Entropy at 298 K, heat capacity at 300 K, mean nearest-neighbour distance and Grüneisen parameter for a set of crystals of space group Im-3m

The following values of entropy at 298 K, heat capacity at 300 K, mean nearest-neighbour distance and Grüneisen parameter were computed for 14 crystals of space group Im-3m. All calculations were performed with PBEsol in VASP 6.6.1.

| crystal | entropy at 298 K (J/(K·mol of atoms)) | isobaric heat capacity at 300 K (J/(K·mol of atoms)) | mean nearest-neighbour distance (Å) | Grüneisen parameter at 300 K |
|---|---|---|---|---|
| ZnAl3Rh4 | 26.21 | 22.95 | 2.57 | 1.920 |
| Sc4Cu3Ru | 34.97 | 24.58 | 2.77 | 1.682 |
| Ru3OsSi4 | 23.94 | 22.41 | 2.53 | 2.216 |
| Sc4CuRu3 | 31.71 | 24.09 | 2.75 | 1.697 |
| Y4CuIr3 | 40.56 | 24.83 | 2.94 | 1.717 |
| Sc3TiRu4 | 30.13 | 23.96 | 2.71 | 1.766 |
| Al4NiPt3 | 35.70 | 24.27 | 2.62 | 3.110 |
| Al4Ni3Rh | 26.44 | 23.13 | 2.51 | 1.989 |
| RuOs3Si4 | 25.23 | 22.50 | 2.54 | 2.281 |
| Mg4TlAg3 | 40.89 | 25.17 | 2.91 | 2.193 |
| Sc4AgRh3 | 34.33 | 24.39 | 2.80 | 1.847 |
| Mg4Ag3Au | 38.01 | 24.72 | 2.83 | 2.105 |
| Mg3CdAg4 | 39.64 | 25.01 | 2.85 | 2.190 |
| Al4NiOs3 | 26.94 | 22.91 | 2.57 | 1.886 |

Of the crystals listed, Y4CuIr3 has the largest mean nearest-neighbour distance (2.94 Å), while Al4Ni3Rh has the smallest mean nearest-neighbour distance (2.51 Å). Crystals with a larger mean nearest-neighbour distance are generally found to have a higher heat capacity at 300 K as well, although the trend is not followed in every case. If RuOs3Si4 is compared with Al4Ni3Rh, the tendency is seen to be reversed. The mean nearest-neighbour distance of RuOs3Si4 (2.54 Å) is larger than that of Al4Ni3Rh (2.51 Å), whereas its heat capacity at 300 K (22.50 J/(K·mol of atoms)) is lower than that of Al4Ni3Rh (23.13 J/(K·mol of atoms)).